Table entries give the mean nearest-neighbour distance and band gap for 7 crystals that contain selenium. These values come from RPBE calculations carried out in Quantum ESPRESSO 7.5. Mean atomic masses are taken from the formula of each crystal.

```
crystal    structure  mean atomic mass (u)  mean nearest-neighbour distance (Å)  band gap (eV)
SnPbTeSe      P4/mmm                 133.1                                 3.19            0.0
CdPbTeSe         R3m                 131.5                                 3.05            0.3
MnSe        wurtzite                  67.0                                 2.60            0.4
ZnSe        wurtzite                  72.2                                 2.51            1.2
LiAlSe2        I-42d                  48.0                                 2.48            3.0
ZrSeO         P4/nmm                  62.1                                 2.46            0.7
BeCd2SeS2       P3m1                  62.8                                 2.38            1.5
```

The band gap ranges from 0.0 eV for SnPbTeSe to 3.0 eV for LiAlSe2. A larger band gap usually goes together with a smaller mean nearest-neighbour distance in this table. ZnSe and ZrSeO run against this tendency. ZnSe has the larger band gap (1.2 eV against 0.7 eV), yet its mean nearest-neighbour distance is larger (2.51 Å against 2.46 Å).